Below are the calculated mean nearest-neighbour distance and density of 12 crystals that contain aluminium. The calculations used MACE-MPA-0 as implemented in MACE. The mean atomic mass is not a result of the calculations, but follows directly from the chemical formula.

| crystal | structure | mean nearest-neighbour distance (Å) | mean atomic mass (u) | density (g/cm³) |
|---|---|---|---|---|
| Al2Ga3Bi2P3 | R3m | 2.4698 | 77.40 | 5.042 |
| AlGa2InAs4 | Pm | 2.5029 | 72.62 | 4.803 |
| Ga3AlAs4 | P3m1 | 2.4830 | 66.98 | 4.702 |
| AlRh | C2/m | 2.5322 | 64.95 | 7.739 |
| TaNbAl6 | Cmmm | 2.6647 | 54.47 | 5.899 |
| NbAl2 | Fddd | 2.7498 | 48.96 | 4.835 |
| Mn3Al | Fm-3m | 2.4879 | 47.95 | 6.717 |
| V3Al2N | P4_132 | 2.2005 | 36.80 | 4.993 |
| ScAl2InN4 | R-3m | 2.1431 | 33.72 | 5.390 |
| Al2GaN3 | I4/mmm | 2.0386 | 27.62 | 5.183 |
| Na2Al3AgO6 | C2/m | 2.0703 | 27.57 | 4.441 |
| Al2GaB3P3N3 | P31m | 1.7930 | 24.25 | 3.377 |

There is a general tendency for a larger mean nearest-neighbour distance to go with a higher mean atomic mass. The tendency does not hold for NbAl2 and Al2Ga3Bi2P3. Although the mean nearest-neighbour distance of NbAl2 is larger (2.7498 Å compared with 2.4698 Å), its mean atomic mass of 48.96 u is lower than the 77.40 u of Al2Ga3Bi2P3.